For 16 crystals that contain silver, the table gives the minimum optical phonon frequencies as obtained from SevenNet-l3i5 calculations carried out with SevenNet. The column with the mean atomic mass is taken from the formula of each crystal rather than computed.

```
crystal      structure  mean atomic mass (u)  min. optical phonon at Γ (cm⁻¹)
LiTa2AgO6           R3                  57.3                            70.63
AgPO3             R-3c                  37.4                          -445.20
SrAg4CS          P-6m2                  80.5                          -113.63
Cu4AgIr             Pm                  92.4                            45.72
V2GaAg4Si         R-3m                  78.9                            31.36
MgZnAgGe         F-43m                  67.5                            80.47
GaAgHg2S4       Pmn2_1                  88.4                            24.03
Cu5AgSb2          Amm2                  83.6                            44.63
Co3Ag3Sn2          R3m                  92.2                            45.22
TmAg2B2C        I4/mmm                  69.7                           -33.93
GaNiCuAg         F-43m                  75.0                           135.60
NiCu2Ag3Bi2        R3m                 115.9                           -29.41
AgIrRu2           C2/m                 125.6                            64.87
CuAgAu2Sn4        P2/m                 130.0                            30.54
Ag2AuAsO4        I-42m                  69.0                           -98.63
VAlAg4O6          F222                  50.4                            29.90
```

Knowing the minimum optical phonon frequency of a crystal in this table tells us little about its mean atomic mass. The minimum optical phonon frequency ranges from -445.20 cm⁻¹ for AgPO3 to 135.60 cm⁻¹ for GaNiCuAg. When reading the phonon table, keep in mind that a negative value is the usual way of writing an imaginary frequency. Even a single one is enough to conclude that the structure is not stable in this form.